For 10 crystals of space group P31m the calculated lattice parameter a, effective electron mass and effective hole mass are given below. The calculations used PBE+D3(BJ) and were run in GPAW.

| crystal | a (Å) | electron mass (mₑ) | hole mass (mₑ) |
|---|---|---|---|
| Al4Te2SeS | 6.67 | 0.5 | 0.335 |
| Hf3SeS5 | 6.27 | 0.5 | 0.575 |
| Al3Ga3Sb3AsP2 | 7.11 | 0.2 | 0.164 |
| AlGa9In2Se3S9 | 6.38 | 0.2 | 0.375 |
| Al3Ga3Sb3As2P | 7.15 | 0.2 | 0.152 |
| Al2Ga9InSe12 | 6.56 | 0.1 | 0.261 |
| AlGa9In2Se12 | 6.60 | 0.1 | 0.233 |
| Al2GaIn9Se12 | 6.84 | 0.1 | 0.186 |
| Ga6In6TeSe9S2 | 6.72 | 0.1 | 0.191 |
| AlGa2In9Se12 | 6.84 | 0.1 | 0.158 |

On the whole, the effective hole mass falls as the lattice parameter a rises: where the lattice parameter a is larger, the effective hole mass is mostly smaller. The tendency does not hold for Al4Te2SeS and Al2Ga9InSe12. Although Al4Te2SeS has the larger lattice parameter a, 6.67 Å compared with 6.56 Å, its effective hole mass of 0.335 mₑ is larger than the 0.261 mₑ of Al2Ga9InSe12. Averaged over the 4 crystals that contain sulfur, the effective hole mass is 0.369 mₑ. For the rest it is 0.192 mₑ. Hf3SeS5 has the largest effective hole mass here, at 0.575 mₑ, and Al3Ga3Sb3As2P the smallest, at 0.152 mₑ.